## Crystals that contain carbon: density and volume per atom

For 15 crystals that contain carbon, the table gives the density and volume per atom as obtained from r2SCAN calculations carried out with VASP. The mean atomic mass is simply obtained from the formula, whereas the other values come from the calculations.

\begin{tabular}{lrrrr}
\hline
crystal & structure & mean atomic mass (u) & density (g/cm³) & volume per atom (Å³) \\
\hline
Ni2BC & Amm2 & 35 & 7.280 & 8.00 \\
TiC3O8 & Cmmm & 18 & 3.298 & 8.89 \\
MoC2 & P6\_3/mmc & 40 & 7.406 & 8.97 \\
ZrAl5C6 & C2/m & 25 & 4.008 & 10.30 \\
Nb2VCN2 & Amm2 & 46 & 7.427 & 10.31 \\
Ta2W3C2N3 & Amm2 & 98 & 15.375 & 10.58 \\
Ta2W4C5N & Cm & 98 & 15.117 & 10.72 \\
Ta2NbC3 & Cmmm & 82 & 12.149 & 11.18 \\
HfTa2NbC4 & R3m & 85 & 12.343 & 11.46 \\
Ti5AlSiC3 & R3m & 33 & 4.296 & 12.77 \\
Si5Ge4C5 & Cm & 35 & 4.255 & 13.69 \\
Si4C & I-4m2 & 25 & 2.623 & 15.74 \\
Zr2TeC & P6\_3/mmc & 81 & 7.326 & 18.25 \\
SnH5CI3N2 & Amm2 & 45 & 3.471 & 21.70 \\
GePb4C3 & P-4m2 & 117 & 8.918 & 21.82 \\
\hline
\end{tabular}

The density and the mean atomic mass go roughly hand in hand: a higher density usually comes with a higher mean atomic mass. The trend does not hold for Ti5AlSiC3 and SnH5CI3N2. With 4.296 g/cm³, Ti5AlSiC3 has the higher density (against 3.471 g/cm³ for SnH5CI3N2), but its mean atomic mass is lower: 33 u against 45 u. The volume per atom of SnH5CI3N2 is 21.70 Å³, while that of Ti5AlSiC3 is 12.77 Å³. This difference is why SnH5CI3N2 ends up less dense than Ti5AlSiC3, despite its heavier atoms, since density is the mean atomic mass divided by the volume per atom. The mean density is 13.746 g/cm³ for the 4 crystals that contain tantalum and 5.483 g/cm³ for all other crystals in the table. Of the crystals listed, Ta2W3C2N3 has the highest density, 15.375 g/cm³, and Si4C the lowest, 2.623 g/cm³.